### Films with (0001) faces: surface energy, mean nearest-neighbour distance and maximum atomic spin moment

For 7 films with (0001) faces, unnamed-code calculations at the PBEsol level give the surface energy, mean nearest-neighbour distance and maximum atomic spin moment shown below.

| crystal | crystal structure | film | surface energy (J/m²) | mean nearest-neighbour distance (Å) | max. spin moment of an atom (μB) |
|---|---|---|---|---|---|
| TiNiO3(0001) | R-3 | 13.6 Å | 1.523 | 1.882 | 1.4 |
| EuCd2As2(0001) | P-3m1 | 7.1 Å | 0.539 | 2.711 | 6.8 |
| Mn3Sn(0001) | P6_3/mmc | 6.4 Å | 1.953 | 2.530 | 2.3 |
| Co(0001) | hcp | 9.9 Å | 2.561 | 2.404 | 1.7 |
| Gd2O3(0001) | P-3m1 | 11.7 Å | 0.870 | 2.298 | 6.8 |
| Sr3MnN3(0001) | P6_3/m | 5.2 Å | 0.634 | 2.063 | 0.4 |
| LiFe6Ge4(0001) | R-3m | 12.7 Å | 1.744 | 2.429 | 1.9 |

Surface energy and maximum atomic spin moment are not clearly related in these data. The surface energy is highest for Co(0001), at 2.561 J/m², and lowest for EuCd2As2(0001), at 0.539 J/m².